Crystals of two elements: volume per atom and density

For 6 crystals of two elements, the volume per atom and density were calculated with RPBE using VASP, and the results are collected below. Unlike the other columns, the mean atomic mass is not computed but simply read off from the formula.

```
crystal           mean atomic mass (u)  volume per atom (Å³)  density (g/cm³)
LaTe (rock salt)                   133                  35.0              6.3
BaTe (rock salt)                   132                  46.4              4.7
NbCu (rock salt)                    78                  17.2              7.5
SnO2 (Pa-3)                         50                  11.8              7.1
La2O3 (P-3m1)                       65                  17.0              6.3
Cu2O (Pn-3m)                        48                  13.8              5.7
```

Of all the crystals listed, BaTe comes out with the largest volume per atom (46.4 Å³), while SnO2 has the smallest (11.8 Å³). The mean atomic mass mostly rises along with the volume per atom.

BaTe does not fit this tendency. Its volume per atom is larger than that of LaTe (46.4 Å³ against 35.0 Å³), yet its mean atomic mass is lower (132 u against 133 u). On average, the volume per atom comes to 14.2 Å³ for the 3 crystals that contain oxygen and to 32.9 Å³ for the remaining ones.